# Calculated band gaps of crystals of space group R-3 that contain oxygen

The table below lists the band gaps of 13 crystals of space group R-3 that contain oxygen, as they were calculated with PBE+U in GPAW 26.7.0. The calculations started from structures that had already been relaxed with PBE. The mean atomic mass listed in the table followed from the formula alone, not from the calculations.

| crystal | band gap (eV) | mean atomic mass (u) |
|---|---|---|
| KSbN2O8 | 2.2 | 26.41 |
| KSbP2O8 | 3.0 | 29.23 |
| CdFe2Sb2P6O24 | 2.5 | 29.64 |
| CdCo2Sb2P6O24 | 1.3 | 29.82 |
| KV2SbO8 | 2.9 | 32.56 |
| Mn3SeO6 | 0.0 | 33.98 |
| Mn3TeO6 | 0.5 | 38.84 |
| Li2ReMoO6 | 0.0 | 39.20 |
| Na2ReMoO6 | 0.0 | 42.41 |
| La2ZnNiO6 | 1.1 | 49.79 |
| Cu2ReMoO6 | 0.0 | 50.52 |
| Ag2ReMoO6 | 0.0 | 59.39 |
| Cu2IrOsO6 | 0.0 | 60.55 |

The mean band gap was 2.4 eV for the 5 crystals that contain antimony and 0.2 eV for the others. As a tendency, the mean atomic mass decreased across the table as the band gap increased. This did not hold for La2ZnNiO6 and Mn3SeO6. The band gap of La2ZnNiO6 was larger (1.1 eV against 0.0 eV), while its mean atomic mass was higher (49.79 u against 33.98 u). A further exception was KV2SbO8. Its band gap (2.9 eV) was larger than that of KSbN2O8 (2.2 eV), yet its mean atomic mass (32.56 u) was higher than the 26.41 u found for KSbN2O8.

It should be kept in mind that some of these crystals existed only on paper, and calculations of this kind did not establish whether each could be made.